# Films that contain arsenic and their calculated mean nearest-neighbour distance and band gap

This table reports calculated mean nearest-neighbour distance and band gap for 9 films that contain arsenic. The calculations used PBE in VASP 6.6.1.

| crystal | crystal structure | film | mean nearest-neighbour distance (Å) | band gap (eV) |
|---|---|---|---|---|
| AlGaAsN(11-20) | R3m | 3.6 Å | 1.983 | 2.026 |
| In5Bi2As3(001) | – | 14 Å, Bi at the surface | 2.856 | 0.000 |
| RuAs2(100) | Pnnm | 8.2 Å | 2.415 | 0.000 |
| LaAs(001) | rock salt | 9.3 Å | 3.040 | 0.000 |
| K2CuAs(010) | Cmcm | 15.2 Å | 2.807 | 0.000 |
| TaAs2(110) | C2/m | 9.5 Å | 2.619 | 0.000 |
| GaIn2Sb2As(010) | Imm2 | 6.7 Å | 2.707 | 0.000 |
| Fe3Sb4As2(010) | – | 10 Å, As at the surface | 2.464 | 0.000 |
| GaInAsP(11-20) | P3m1 | 4.1 Å | 2.400 | 1.886 |

A larger mean nearest-neighbour distance generally goes with a smaller band gap in this set.